# Crystals that contain titanium: mean nearest-neighbour distance and formation energy

This table covers 8 crystals that contain titanium. For each crystal it gives the mean nearest-neighbour distance and formation energy. The values come from calculations with r2SCAN, run in the unnamed code. Calculations of this kind do not show whether these crystals can be made. Some of them exist only on paper.

```
crystal         mean nearest-neighbour distance (Å)  formation energy (eV/atom)
TiAl (WC type)                               2.8458                     −0.2753
TiAg (P-3m1)                                 2.8242                      0.0588
TiCu3 (Fm-3m)                                2.5391                     −0.0720
HfTiW2Si4 (Pm)                               2.5144                     −0.3461
ZrTiWN3 (P3m1)                               2.1639                     −1.2277
HfTi5N6 (C2/m)                               2.0994                     −1.9286
TiMoN (I-4m2)                                2.0861                     −0.9059
Ti6TaVC4 (Cm)                                2.0731                     −0.7243
```

Among these crystals, the formation energy is highest for TiAg (0.0588 eV/atom). It is lowest for HfTi5N6 (−1.9286 eV/atom). Crystals with a larger mean nearest-neighbour distance mostly have a higher formation energy as well. Compare ZrTiWN3 with Ti6TaVC4. The mean nearest-neighbour distance is larger for ZrTiWN3 (2.1639 Å against 2.0731 Å). The formation energy is lower for ZrTiWN3 (−1.2277 eV/atom against −0.7243 eV/atom). This runs against the tendency. In mean nearest-neighbour distance, HfTi5N6 and Ti6TaVC4 hardly differ (2.0994 Å and 2.0731 Å). In formation energy they differ clearly (−1.9286 eV/atom and −0.7243 eV/atom).